UPET 0.3.1 calculations with PET-OMat-S give the mean nearest-neighbour distance and density listed here for 14 crystals that contain boron. The mean atomic mass follows directly from the composition and was not calculated.

| crystal | structure | mean nearest-neighbour distance (Å) | mean atomic mass (u) | density (g/cm³) |
|---|---|---|---|---|
| AgPt3B | P6/mmm | 2.278 | 140.78 | 15.675 |
| Zr4Hf2B5C | P3m1 | 2.403 | 65.66 | 7.662 |
| InB3Sb2P2 | Pm | 2.080 | 56.59 | 5.166 |
| Ti2SnB | P6_3/mmc | 2.412 | 56.31 | 5.785 |
| RuOsB4 | Pmm2 | 1.941 | 55.76 | 10.116 |
| Cr3TlB4 | Pmmm | 2.042 | 50.45 | 8.153 |
| Cu2B2SeS3 | C2 | 2.047 | 40.48 | 4.514 |
| MnCoB2 | I-4m2 | 1.961 | 33.87 | 7.007 |
| B2AsN | Cm | 1.683 | 27.64 | 4.440 |
| GaBN2 | R3m | 1.659 | 27.14 | 5.122 |
| B4SbN3 | Cm | 1.575 | 25.88 | 3.875 |
| AlBP2 | Pmn2_1 | 2.081 | 24.93 | 2.605 |
| Al2GaBN4 | P3m1 | 1.781 | 23.82 | 4.033 |
| Sc2BN3 | P3m1 | 1.833 | 23.79 | 3.289 |

Ti2SnB has the largest mean nearest-neighbour distance in the table, 2.412 Å, and B4SbN3 the smallest, 1.575 Å. A larger mean nearest-neighbour distance is mostly found in crystals whose mean atomic mass is higher. An exception: RuOsB4 has a higher mean atomic mass than AlBP2 (55.76 u against 24.93 u), while its mean nearest-neighbour distance is smaller (1.941 Å against 2.081 Å). GaBN2 is also an exception. Its mean atomic mass is higher than that of Sc2BN3 (27.14 u against 23.79 u), yet its mean nearest-neighbour distance is smaller (1.659 Å against 1.833 Å).